All of the numbers in the following table come from calculations with PBE+D3(BJ), run in CP2K. They give the effective hole mass, lattice parameter a and minimum direct gap of 16 crystals of space group P-3m1.

| crystal | hole mass (mₑ) | a (Å) | minimum direct gap (eV) |
|---|---|---|---|
| Cs5RbBr6 | 1.7 | 5.118 | 4.4 |
| RbAgI2 | 0.8 | 4.587 | 2.2 |
| BaNa2S2 | 0.9 | 4.562 | 2.9 |
| BaAg2S2 | 0.3 | 4.369 | 0.8 |
| RbAgBr2 | 1.2 | 4.356 | 2.2 |
| Mg3As2 | 0.2 | 4.258 | 0.9 |
| BaLi2S2 | 0.6 | 4.255 | 3.1 |
| Cs5RbF6 | 3.2 | 4.239 | 5.7 |
| Ga2TeSe | 0.2 | 3.940 | 0.5 |
| Ca2PF | 0.4 | 3.929 | 0.4 |
| Bi2O3 | 1.1 | 3.886 | 1.5 |
| Sb2O3 | 0.9 | 3.808 | 0.7 |
| Ca6SeSO4 | 0.6 | 3.611 | 1.9 |
| CaH2O2 | 1.3 | 3.602 | 4.2 |
| CdH2O2 | 1.2 | 3.563 | 2.0 |
| As2O3 | 0.9 | 3.523 | 1.7 |

The mean effective hole mass is 1.7 mₑ for the 4 crystals that contain rubidium and 0.7 mₑ for the crystals that remain. There is a clear trend between the effective hole mass and the minimum direct gap. On the whole, the crystals with a larger effective hole mass also show a larger minimum direct gap. We should not expect the rule to hold for every pair. For Bi2O3 and BaLi2S2, the effective hole mass values are 1.1 mₑ and 0.6 mₑ, so Bi2O3 has the larger one, but the minimum direct gap values are 1.5 eV and 3.1 eV, and the minimum direct gap of Bi2O3 is smaller.